**Fermi velocity and density of states near the Fermi level of crystals that contain nitrogen**

Using SIESTA with PW91, I calculated the Fermi velocity and density of states near the Fermi level of 15 crystals that contain nitrogen, as listed below. I used structures that had been relaxed beforehand with PBE.

| crystal | structure | mean Fermi velocity (×10⁵ m/s) | DOS within 0.2 eV of the Fermi level (states/eV per atom) |
|---|---|---|---|
| ZrHfCN | R3m | 8.399 | 0.24 |
| Zr2CN | R-3m | 8.099 | 0.26 |
| ZrTiN2 | P4/mmm | 7.100 | 0.43 |
| WMoN2 | P-6m2 | 6.128 | 0.55 |
| TaMoN2 | P-3m1 | 6.076 | 0.40 |
| TaWN2 | P-3m1 | 6.020 | 0.41 |
| Ti2CN | P4/mmm | 5.950 | 0.32 |
| TaAlN2 | P-3m1 | 5.151 | 0.22 |
| NbMoN2 | P-6m2 | 4.783 | 0.46 |
| TaMoN2 | P-6m2 | 4.682 | 0.46 |
| VWCN | R3m | 4.453 | 0.45 |
| VMoN2 | P-6m2 | 4.198 | 0.48 |
| TiNbN2 | P-6m2 | 3.579 | 0.47 |
| TaCrN2 | P-3m1 | 2.854 | 0.62 |
| MnMoN2 | P-6m2 | 1.632 | 0.57 |

The density of states near the Fermi level ranged from 0.22 states/eV per atom for TaAlN2 up to 0.62 states/eV per atom for TaCrN2. There was a general tendency for a higher density of states near the Fermi level to go with a lower Fermi velocity.

This did not hold for ZrTiN2 compared with TaAlN2. With a higher density of states near the Fermi level of 0.43 states/eV per atom against 0.22 states/eV per atom, ZrTiN2 still had a higher Fermi velocity, 7.100 ×10⁵ m/s against 5.151 ×10⁵ m/s. Taking only the 4 crystals that contain carbon, I got a mean density of states near the Fermi level of 0.32 states/eV per atom. The others gave a mean of 0.46 states/eV per atom.